# Films with (10-10) faces, computed density of states near the Fermi level, surface energy and work function

Below are density of states near the Fermi level, surface energy and work function of 9 films with (10-10) faces. The values come from r2SCAN calculations run in VASP 6.6.1.

| crystal | crystal structure | film | DOS within 0.2 eV of the Fermi level (states/eV per atom) | surface energy (J/m²) | work function (eV) |
|---|---|---|---|---|---|
| CoS(10-10) | NiAs type | 14.3 Å | 0.70 | 0.7 | 5.29 |
| Pd6Si2Ge(10-10) | P-62m | 5.7 Å | 0.29 | 1.6 | 4.73 |
| CrAg2O2(10-10) | P-3m1 | 7.6 Å | 0.31 | 1.2 | 4.66 |
| RhB(10-10) | NiAs type | 8.7 Å | 0.22 | 2.6 | 4.29 |
| Cr2N(10-10) | P-31m | 12.3 Å | 0.89 | 2.5 | 4.29 |
| Ta2NbP3(10-10) | P-62m | 19.7 Å | 0.27 | 2.7 | 4.28 |
| NbW2(10-10) | CdI2 type | 15.6 Å | 0.65 | 3.5 | 4.19 |
| ZrHfSn(10-10) | P-62m | 20.0 Å | 0.68 | 1.9 | 3.86 |
| BaMo3Se3(10-10) | P6_3/m | 7.7 Å | 0.31 | 0.4 | 2.52 |

Of all entries, Cr2N(10-10) shows the highest density of states near the Fermi level (0.89 states/eV per atom) and RhB(10-10) the lowest (0.22 states/eV per atom). Sorting by surface energy gives no recognisable pattern in density of states near the Fermi level.